Formation energy and maximum atomic spin moment of selected crystals of the WC type

Calculation setup: PBE, code GPAW. The table gives formation energy and maximum atomic spin moment for 9 crystals of the WC type. The average atomic mass column is taken from the chemical formula, not computed.

| crystal | formation energy (eV/atom) | mean atomic mass (u) | max. spin moment of an atom (μB) |
|---|---|---|---|
| NiCu | 0.033 | 61 | 0.2 |
| CoRh | 0.048 | 81 | 2.0 |
| CoPd | 0.095 | 83 | 2.0 |
| NiAg | 0.292 | 83 | 0.3 |
| HfV | 0.363 | 115 | 1.1 |
| HfMn | 0.268 | 117 | 2.9 |
| HfFe | 0.196 | 117 | 1.5 |
| NiPt | −0.007 | 127 | 0.8 |
| NiAu | 0.230 | 128 | 0.4 |

I see no consistent connection between mean atomic mass and maximum atomic spin moment in these data. HfV and HfMn have nearly the same mean atomic mass (115 u and 117 u) but clearly different maximum atomic spin moment (1.1 μB and 2.9 μB). The largest maximum atomic spin moment in the table belongs to HfMn (2.9 μB), the smallest to NiCu (0.2 μB).